I calculated the formation energy, volume per atom and density of 18 crystals of space group Pm with PBE, using VASP, and collected the results in the table below. Note on the mean atomic mass: it is derived from the formula, not from the calculations.

| crystal | formation energy (eV/atom) | volume per atom (Å³) | density (g/cm³) | mean atomic mass (u) |
|---|---|---|---|---|
| Zr2SiGeO8 | -2.65 | 11.0 | 5.2 | 34 |
| YSc3Al2N6 | -1.49 | 11.8 | 4.3 | 30 |
| Ti4Ni4Si3Ge | -0.80 | 13.4 | 6.0 | 49 |
| Si2GeN4 | -0.72 | 11.3 | 3.9 | 26 |
| CoPt2IrSi4 | -0.66 | 14.2 | 11.0 | 94 |
| Zn7HgSe8 | -0.63 | 24.4 | 5.5 | 81 |
| Si4GeSnN8 | -0.62 | 11.9 | 4.1 | 30 |
| Cd8Te3Se3S2 | -0.54 | 31.1 | 5.3 | 99 |
| Al6Sb2AsP3 | -0.40 | 24.1 | 3.3 | 48 |
| Zn2Hg2Te3Se | -0.32 | 31.5 | 6.5 | 124 |
| Al5GaSb3As2P | -0.29 | 26.2 | 4.0 | 63 |
| GaIn5As4P2 | -0.24 | 27.5 | 5.1 | 84 |
| AlGaIn2Sb2As2 | -0.18 | 29.8 | 5.0 | 90 |
| Al2GaInSb4 | -0.13 | 31.6 | 4.8 | 91 |
| AlIn3AsN3 | -0.13 | 17.4 | 5.8 | 61 |
| Sn2BiSb3Te8 | -0.06 | 32.8 | 6.6 | 131 |
| SiSnPb | 0.26 | 32.6 | 6.0 | 118 |
| SiSnC | 0.61 | 18.1 | 4.9 | 53 |

As a rule, the density is higher where the mean atomic mass is higher, though not in every case. Compare Al2GaInSb4 with Ti4Ni4Si3Ge. With 91 u against 49 u, Al2GaInSb4 has a higher mean atomic mass, yet its density of 4.8 g/cm³ is lower than the 6.0 g/cm³ of Ti4Ni4Si3Ge. Al2GaInSb4 has heavier atoms than Ti4Ni4Si3Ge and is still the less dense of the two. This follows from the volumes per atom, 31.6 Å³ for Al2GaInSb4 and 13.4 Å³ for Ti4Ni4Si3Ge: density is mean atomic mass over volume per atom, and the volume difference outweighs the mass difference. Of the crystals in the table, 3 contain phosphorus. Their mean density is 4.1 g/cm³, while the others average 5.7 g/cm³. The density is highest for CoPt2IrSi4, at 11.0 g/cm³, and lowest for Al6Sb2AsP3, at 3.3 g/cm³.